**Point defects in crystals that contain lead and their defect formation energy and density of states near the Fermi level**

Each row is one of 13 point defects in crystals that contain lead. The columns give the defect formation energy and density of states near the Fermi level. These were calculated in GPAW with PBEsol.

| crystal | crystal structure | defect | defect formation energy (eV) | DOS within 0.4 eV of the Fermi level (states/eV per atom) |
|---|---|---|---|---|
| Ba3HfPb2O9 | P4/mmm | Ba vacancy (site 1 of 2), cell of 29 atoms | 8.98 | 0.7 |
| HfMoPb2S4 | P-6m2 | Hf vacancy, cell of 31 atoms | 4.50 | 0.4 |
| LaPbB12 | P4/mmm | B vacancy (site 2 of 3), cell of 27 atoms | 3.41 | 0.1 |
| SiPb3C2 | – | Si vacancy, sheet, cell of 23 atoms | 2.20 | 0.4 |
| Pt10Si2SnPb | Pmmm | Sn-on-Si antisite, cell of 28 atoms | 2.03 | 0.2 |
| CaNi4Si2Pb | P-6m2 | Pb vacancy, cell of 31 atoms | 1.94 | 0.6 |
| ZnCu2PbS4 | I-4 | Cu vacancy (site 1 of 2), cell of 31 atoms | 1.15 | 0.3 |
| Na2CdPb | F-43m | Pb vacancy, cell of 31 atoms | 1.12 | 0.3 |
| Zr5CdPb3 | P6_3/mcm | Cd-on-Pb antisite, cell of 36 atoms | 0.98 | 0.8 |
| Au2PbP2 | Cmcm | Au vacancy (3-fold site), cell of 29 atoms | 0.69 | 0.3 |
| Ge3Pb | P-4m2 | Ge-on-Pb antisite, cell of 32 atoms | 0.15 | 0.1 |
| Pb5Sb | R32 | Pb-on-Sb antisite, cell of 24 atoms | -0.02 | 0.5 |
| SrCa6Pb | P4/mmm | Pb interstitial, cell of 33 atoms | -0.87 | 0.9 |

Knowing the defect formation energy does not help to predict the density of states near the Fermi level in this set.